## Calculated density and lattice parameter a of crystals of space group P-43m that contain tellurium

Calculations with PET-MAD-S 1.6 in UPET gave the density and lattice parameter a of 11 crystals of space group P-43m that contain tellurium. The table shows the results. The formula alone gives the mean atomic mass. No calculation is needed for it.

```
crystal   density (g/cm³)  mean atomic mass (u)  a (Å)
Cd3HgTe4              6.2                 131.0  6.560
Hg4Te3Se              7.7                 158.0  6.486
Mg3CdTe4              4.2                  87.0  6.483
Cd4Te3Se              5.6                 113.9  6.455
Mg4Te3Se              3.7                  69.9  6.332
Zn3CdTe4              5.6                 102.4  6.221
Zn4Te3Se              5.6                  90.4  6.000
TaCu3Te4              6.9                 110.2  5.960
Zn4TeS3               4.6                  60.7  5.578
Be4Te3Se              4.9                  62.2  5.537
Be4TeSe3              4.5                  50.1  5.291
```

There is a trend between the lattice parameter a and the mean atomic mass. Crystals with a larger lattice parameter a mostly show a higher mean atomic mass. Mg3CdTe4 and TaCu3Te4 go against this trend. Mg3CdTe4 has the larger lattice parameter a of the two, 6.483 Å against 5.960 Å. Yet its mean atomic mass is lower: 87.0 u against 110.2 u. Crystals that contain cadmium number 4. On average their lattice parameter a is 6.430 Å, against 5.883 Å for the others.